Computed work function and mean nearest-neighbour distance for films that contain zirconium

Each row of the table belongs to one of 14 films that contain zirconium and gives work function and mean nearest-neighbour distance, calculated with PBE in Quantum ESPRESSO 7.5.

| crystal | crystal structure | film | work function (eV) | mean nearest-neighbour distance (Å) |
|---|---|---|---|---|
| Zr2HfCN2(010) | Imm2 | 6.9 Å | 2.60 | 2.245 |
| ZrHfN2(001) | I4_1/amd | 4.6 Å | 2.76 | 2.219 |
| ZrTaWSi2Ge(100) | – | 8 Å, Zr at the surface | 3.12 | 2.674 |
| ZrN(110) | rock salt | 4.9 Å | 3.16 | 2.227 |
| ZrTiCS(11-20) | R3m | 10.0 Å | 3.43 | 2.240 |
| ZrTe(001) | Pnma | 10.5 Å | 3.77 | 2.881 |
| Zr3Ta2C5(001) | – | 12 Å, Ta at the surface | 3.81 | 2.201 |
| Zr2GaInC2N2(110) | – | 9 Å, Ga at the surface | 3.91 | 2.164 |
| ZrTiNi2(010) | – | 10 Å, Ti at the surface | 3.99 | 2.550 |
| ZrRuN2(11-20) | R-3m | 9.9 Å | 4.01 | 2.132 |
| ZrC(001) | – | 12 Å, Zr at the surface | 4.07 | 2.306 |
| ZrAl3(100) | I4/mmm | 5.9 Å | 4.12 | 2.779 |
| Zr3N2(0001) | R-3c | 7.9 Å | 4.37 | 2.154 |
| Zr3Ti2C5(001) | – | 12 Å, Ti at the surface | 4.85 | 2.204 |

In this table the mean nearest-neighbour distance and the work function show no clear relation. With 4.85 eV, Zr3Ti2C5(001) has the largest work function in the table, while Zr2HfCN2(010) has the smallest, 2.60 eV.